## Table of net spin moment per atom and formation energy for crystals of three elements

The table lists net spin moment per atom and formation energy for 19 crystals of three elements, calculated with PBEsol in VASP. Unlike the other quantities, the mean atomic mass requires no calculation of the crystal. It is fixed by the formula.

| crystal | structure | net moment per atom (μB) | mean atomic mass (u) | formation energy (eV/atom) |
|---|---|---|---|---|
| Fe3Ni4Ir2 | Fmm2 | 1.037 | 87 | 0.0011 |
| NbMnGe | P-62m | 0.249 | 73 | -0.3932 |
| FeNi2Pd | I4/mmm | 1.092 | 70 | -0.0319 |
| Mn3Cd2Fe3 | P-6m2 | 1.033 | 70 | 0.3807 |
| Mn2Ni9Pt | Cmmm | 0.940 | 69 | -0.0635 |
| Co8NiMo | P3m1 | 1.250 | 63 | 0.0940 |
| RbRe2O6 | Fd-3m | 0.226 | 62 | -1.6673 |
| Co2NiCu | P-6m2 | 0.977 | 60 | 0.0765 |
| Mn3NiAs | P4/mmm | 2.137 | 60 | 0.7830 |
| FeCoNi2 | P4/mmm | 1.384 | 58 | -0.0547 |
| MnCo2Ni | P3m1 | 0.600 | 58 | 0.0226 |
| FeCoNi | Pmm2 | 1.596 | 58 | -0.0184 |
| V2Zn5Al | C222 | 0.564 | 57 | 0.0813 |
| YMnAl | P4/nmm | 0.785 | 57 | -0.1637 |
| Mg2Re2O7 | Fd-3m | 0.271 | 48 | -1.8177 |
| La2CeH9 | P-3m1 | 0.084 | 36 | -0.6004 |
| Fe3NiB4 | Pmn2_1 | 0.294 | 34 | -0.4299 |
| K3FeF6 | Fm-3m | 0.500 | 29 | -2.5713 |
| Na6MnO4 | P6_3mc | 0.454 | 23 | -1.2902 |

In general, where the formation energy is higher, the net spin moment per atom is larger too. Compare V2Zn5Al (formation energy 0.0813 eV/atom, net spin moment per atom 0.564 μB) with FeCoNi2 (formation energy -0.0547 eV/atom, net spin moment per atom 1.384 μB). Here the crystal with the higher formation energy has the smaller net spin moment per atom.